For 15 crystals that contain niobium we have calculated the Young's modulus and Debye temperature with PET-OMat-S, and the runs were done in UPET. The results are tabulated below.

<table>
<tr><th>crystal</th><th>Young's modulus (GPa)</th><th>elastic Debye temperature (K)</th></tr>
<tr><td>Hf4NbN5 (Immm)</td><td>321.92</td><td>462</td></tr>
<tr><td>Nb2Cu3 (P4/nmm)</td><td>107.94</td><td>293</td></tr>
<tr><td>TaNbCN (Pmm2)</td><td>466.18</td><td>607</td></tr>
<tr><td>NbSi2 (P6_222)</td><td>297.53</td><td>629</td></tr>
<tr><td>TaNbP2 (Imm2)</td><td>282.13</td><td>470</td></tr>
<tr><td>TaNb2VN4 (P-6m2)</td><td>515.79</td><td>712</td></tr>
<tr><td>NbVW2Si5 (Cm)</td><td>276.01</td><td>491</td></tr>
<tr><td>YNbN2 (P6_3/mmc)</td><td>369.85</td><td>662</td></tr>
<tr><td>TiTaNb5N7 (I4mm)</td><td>299.92</td><td>544</td></tr>
<tr><td>NbCr2WN2 (P4mm)</td><td>355.05</td><td>545</td></tr>
<tr><td>Zr2Nb3C2N3 (R3m)</td><td>353.46</td><td>630</td></tr>
<tr><td>NbAl (Cmmm)</td><td>179.46</td><td>444</td></tr>
<tr><td>TaNbW2 (C2/m)</td><td>183.38</td><td>270</td></tr>
<tr><td>Ta2NbN3 (Pmc2_1)</td><td>436.06</td><td>559</td></tr>
<tr><td>Hf2TiNbO8 (C2/m)</td><td>239.66</td><td>519</td></tr>
</table>

There is a general tendency in the table for a higher Debye temperature to go with a higher Young's modulus, although it does not hold for every pair. NbSi2 goes against this: its Debye temperature is higher than that of NbCr2WN2 (629 K against 545 K), yet its Young's modulus is lower (297.53 GPa against 355.05 GPa). A further case: Zr2Nb3C2N3 has a higher Debye temperature than Ta2NbN3 (630 K as opposed to 559 K), and yet the Young's modulus of Zr2Nb3C2N3, 353.46 GPa, is lower than that of Ta2NbN3, 436.06 GPa. Debye temperature runs from 270 K for TaNbW2 up to 712 K for TaNb2VN4. The 8 crystals that contain nitrogen have a mean Debye temperature of 590 K, against 445 K for the others.